Set out below are the mean nearest-neighbour distance, band gap and electron affinity of 11 films that contain lead. Every value was calculated with VASP 6.6.1, using PBE.

| crystal | crystal structure | film | mean nearest-neighbour distance (Å) | band gap (eV) | electron affinity (eV) |
|---|---|---|---|---|---|
| Pb5Te4Se(100) | C2/m | 19.8 Å | 3.0915 | 0.80 | 4.015 |
| SnPb4Te4Se(100) | Imm2 | 4.6 Å | 2.9823 | 0.94 | 3.592 |
| PbS(001) | rock salt | 9.0 Å | 2.9002 | 1.00 | 3.501 |
| Pb5SeS4(100) | C2/m | 12.3 Å | 2.7985 | 1.00 | 3.786 |
| SnPbTeS(100) | Pmmn | 8.7 Å | 2.7599 | 0.45 | 3.703 |
| Pb3SeS2(110) | I4/mmm | 6.1 Å | 2.7584 | 1.42 | 3.033 |
| CdPb3S4(11-20) | R-3m | 8.3 Å | 2.6775 | 1.65 | 3.242 |
| SnPbSeS(11-20) | R3m | 6.4 Å | 2.6558 | 0.47 | 3.900 |
| PbF2(111) | fluorite | 13.8 Å | 2.5075 | 4.27 | 2.417 |
| TiSnPb2O6(010) | Amm2 | 4.0 Å | 1.9943 | 1.49 | 3.662 |
| PbCO3(010) | Pnma | 5.2 Å | 1.5131 | 3.76 | 2.829 |

Taken as a whole, the table shows the band gap decreasing as the electron affinity increases, albeit not in every case. Compare Pb5Te4Se(100) with SnPbTeS(100). With 4.015 eV against 3.703 eV, Pb5Te4Se(100) has a larger electron affinity, yet its band gap of 0.80 eV is larger than the 0.45 eV of SnPbTeS(100). A mean band gap of 1.00 eV is found for the 6 crystals that contain sulfur, and one of 2.25 eV for the remaining crystals.